The data set contains 20 crystals that contain gallium. For each, the elastic constant C33 and elastic constant C44 were calculated with SevenNet-l3i5, using SevenNet.

\begin{tabular}{lrr}
\hline
crystal & C33 (GPa) & C44 (GPa) \\
\hline
Ga6InSb5P2 (R3m) & 81.3 & 17.1 \\
MgGaInO4 (R3m) & 218.7 & 61.6 \\
LuGaIn2O6 (R3) & 221.9 & 63.2 \\
GaAuPdSn (P3m1) & 125.4 & 13.7 \\
ScAlGaInS6 (R3) & 130.9 & 24.4 \\
ScGaN2 (P3m1) & 185.2 & 42.6 \\
Al3GaAg4O8 (R-3m) & 417.2 & 15.8 \\
Ga2InBiO6 (R3) & 203.4 & 50.8 \\
Y2Sc2GaN5 (R3m) & 343.8 & 91.4 \\
AlGa4InAs6 (P3m1) & 105.8 & 23.9 \\
Al2GaB2N5 (R3m) & 566.5 & 79.8 \\
Al2GaIn2P5 (R3m) & 138.1 & 31.1 \\
GaN (wurtzite) & 343.3 & 82.8 \\
GaHgSbSe (R3m) & 67.3 & 14.0 \\
GaInCdSe4 (I-4) & 43.5 & 21.2 \\
Lu2GaInO6 (R3) & 211.0 & 63.4 \\
Ga2Ru (P4/mmm) & 241.2 & 39.6 \\
GaInSbAs (P3m1) & 74.6 & 17.6 \\
Mg3AlGaO6 (R3m) & 255.0 & 53.5 \\
AlGaIn2Se6 (P-6m2) & 66.4 & 22.8 \\
\hline
\end{tabular}

Values of the elastic constant C33 lie between 43.5 GPa, for GaInCdSe4, and 566.5 GPa, for Al2GaB2N5. Across the table, the elastic constant C33 mostly rises with the elastic constant C44, though not in every case.

One case that departs from this is ScGaN2, whose elastic constant C44 of 42.6 GPa exceeds the 15.8 GPa of Al3GaAg4O8, while its elastic constant C33 of 185.2 GPa is lower than the 417.2 GPa of Al3GaAg4O8. Averaged over the 4 crystals that contain nitrogen, the elastic constant C33 is 359.7 GPa, while the remaining crystals average 162.6 GPa.